## Summary of volume per atom and density for crystals of space group P1

Listed are 18 crystals of space group P1 with their volume per atom and density, as calculated by PBE in VASP.

| crystal | volume per atom (Å³) | density (g/cm³) |
|---|---|---|
| Zn13Au4Sn3 | 18.2 | 9.08 |
| SnBiO2 | 19.8 | 7.56 |
| Tm3BF | 24.6 | 7.26 |
| NbAs4 | 21.6 | 6.02 |
| Ni16Si16H | 11.8 | 5.90 |
| Ge9Sn5C6 | 18.6 | 5.88 |
| Ga4TlB5N10 | 9.7 | 5.80 |
| Cd3Cl2 | 32.1 | 4.22 |
| WCl5 | 32.7 | 3.05 |
| I | 71.0 | 2.97 |
| AlO2 | 11.1 | 2.95 |
| Ca2Al2O3 | 15.1 | 2.87 |
| Al4C | 14.4 | 2.76 |
| KF | 20.1 | 2.40 |
| Be2S3 | 16.0 | 2.37 |
| P4C | 22.4 | 2.02 |
| Mg12H | 21.5 | 1.74 |
| S | 33.5 | 1.59 |

The volume per atom and the density do not appear to be related in any clear way here. The density follows from the mean atomic mass over the volume per atom. If these are given in u and Å³, a factor of 1.6605 converts the quotient to g/cm³. A similar volume per atom does not imply a similar density: NbAs4 and Mg12H, with 21.6 Å³ and 21.5 Å³, have a density of 6.02 g/cm³ and 1.74 g/cm³, respectively.